# Data brief: volume per atom and elastic constant C13 of crystals of space group R3m

Below are volume per atom and elastic constant C13 of 14 crystals of space group R3m. None of the values is measured. They were computed in UPET with PET-OMat-S.

```
crystal,volume per atom (Å³),C13 (GPa)
MgCd3Hg3Te7,36.35,20
LiGaTe2,30.79,11
GaAlSb2,30.13,23
Ga3InBSb5,28.83,27
Ga5As4P,23.21,29
Ga7As5P2,22.95,29
ScIn3B3,21.17,25
CrAgS2,18.50,56
Li4CuAuSb2,16.97,25
MnGaPtOs,14.36,129
AlGaIn3N5,14.10,73
Al3Fe3S4O4,13.99,72
Fe2CoPt,12.84,138
GdB3C3,9.97,153
```

At the top of the volume per atom range is MgCd3Hg3Te7, with 36.35 Å³. At the bottom is GdB3C3, with 9.97 Å³. Sorting by volume per atom roughly reverses the order by elastic constant C13. The crystals with a larger volume per atom mostly show a lower elastic constant C13. Ga5As4P goes against this trend. Its volume per atom is larger than that of Li4CuAuSb2, 23.21 Å³ against 16.97 Å³. Yet its elastic constant C13 is higher, 29 GPa against 25 GPa.